## Calculated surface energy and mean nearest-neighbour distance of films that contain silver

For 9 films that contain silver, we collect here the surface energy and mean nearest-neighbour distance as calculated with EAM using LAMMPS 22 Jul 2025.

| crystal | crystal structure | film | surface energy (J/m²) | mean nearest-neighbour distance (Å) |
|---|---|---|---|---|
| AlCuAg(11-20) | P3m1 | 4.2 Å | 1.345 | 2.610 |
| CoCuAg2(110) | P4mm | 3.8 Å | 1.287 | 2.527 |
| AgAu2Pd(11-20) | P-6m2 | 5.8 Å | 1.256 | 2.698 |
| Ag3Pd(11-20) | P-6m2 | 7.0 Å | 1.207 | 2.740 |
| Ag2Pd(100) | C2/m | 4.6 Å | 1.070 | 2.714 |
| Cu2Ag(10-10) | P-3m1 | 11.7 Å | 1.069 | 2.541 |
| Ag8Au(100) | I4/mmm | 17.2 Å | 1.054 | 2.839 |
| Ag2Au(0001) | CdI2 type | 14.5 Å | 0.783 | 2.853 |
| AgPb(110) | CsCl type | 10.4 Å | 0.519 | 3.025 |

At one end of the range sits AlCuAg(11-20), with a surface energy of 1.345 J/m². At the other end is AgPb(110), with 0.519 J/m². Looking down the table, the crystals with a higher surface energy mostly show a smaller mean nearest-neighbour distance. Still, there are departures from the trend, such as AgAu2Pd(11-20) and Cu2Ag(10-10). Here AgAu2Pd(11-20) has the higher surface energy, at 1.256 J/m² against 1.069 J/m², while its mean nearest-neighbour distance is larger, at 2.698 Å against 2.541 Å. On average, the surface energy comes to 1.234 J/m² for the 3 crystals that contain copper and to 0.982 J/m² for the others.